### Computed minimum optical phonon frequency and Young's modulus across crystals of four elements

Calculations with UPET 0.3.1 at the PET-MAD-S 1.6 level have now been completed for 13 crystals of four elements, and the table gives their minimum optical phonon frequency and Young's modulus. Only the mean atomic mass does not come from the calculations, since it follows directly from the formula.

\begin{tabular}{lrrr}
\hline
crystal & min. optical phonon at Γ (cm⁻¹) & mean atomic mass (u) & Young's modulus (GPa) \\
\hline
YScInN3 (P3m1) & 112.1 & 48 & 263.73 \\
TiNb4C2N3 (R-3m) & 90.3 & 49 & 301.60 \\
Sr2LuVO6 (P4/mmm) & -427.5 & 50 & 205.76 \\
KYCdN2 (P-4m2) & 59.8 & 54 & 52.69 \\
HfTiNb2N4 (P2/m) & -234.2 & 59 & 303.60 \\
SrAgHSe (P4/nmm) & 34.1 & 69 & 63.32 \\
Ga5SbAs3P (Cm) & 63.2 & 73 & 99.46 \\
Y4Zn2CuIr (R-3m) & 68.3 & 93 & 91.40 \\
Cd3Hg2SeS4 (R3m) & 19.6 & 95 & 37.94 \\
YW6P4Cl4 (P-1) & 25.2 & 97 & 80.97 \\
Ca2Y2Bi2C (P-6m2) & 54.8 & 98 & 60.93 \\
ScAg3Bi2Se6 (P-3m1) & 15.7 & 105 & 52.94 \\
LuYZnOs (F-43m) & 97.0 & 130 & 95.22 \\
\hline
\end{tabular}

Ranked by minimum optical phonon frequency, YScInN3 stands at the top with 112.1 cm⁻¹ and Sr2LuVO6 at the bottom with -427.5 cm⁻¹. Across these crystals, Young's modulus does not follow minimum optical phonon frequency in any obvious way.

Negative values in the phonon frequency table are imaginary frequencies written with a minus sign. A structure with such a frequency is not stable in this form.